# Crystals that contain phosphorus: minimum direct gap and volume per atom

Below are r2SCAN results for 9 crystals that contain phosphorus. The calculations were run in the unnamed code and give the minimum direct gap and volume per atom of each crystal.

```
crystal     structure  minimum direct gap (eV)  volume per atom (Å³)
Al3InSb2P2        R3m                    0.897                26.106
Ga7As5P2          R3m                    1.242                22.009
Al6PN5           P31m                    3.856                11.689
Al4GaP5           I-4                    2.402                20.504
Ba3BiP          P-6m2                    0.851                49.711
Na4Zn4AsP3      P-43m                    0.886                19.095
AlIn2SbP2        Imm2                    0.704                26.761
Al2Ga4AsP5       Pmm2                    1.884                20.743
Mg2Ge2Sb3P         C2                    0.921                28.752
```

Of all crystals listed, Ba3BiP has the largest volume per atom (49.711 Å³). Al6PN5 has the smallest volume per atom (11.689 Å³). There is an inverse tendency between volume per atom and minimum direct gap. Crystals with a larger volume per atom mostly show a smaller minimum direct gap. Ga7As5P2 and Na4Zn4AsP3 run against this trend. Ga7As5P2 has the larger volume per atom (22.009 Å³ against 19.095 Å³). Yet its minimum direct gap is larger, at 1.242 eV against 0.886 eV. Some of these crystals exist only on paper. Calculations of this kind do not show whether all of them can be made.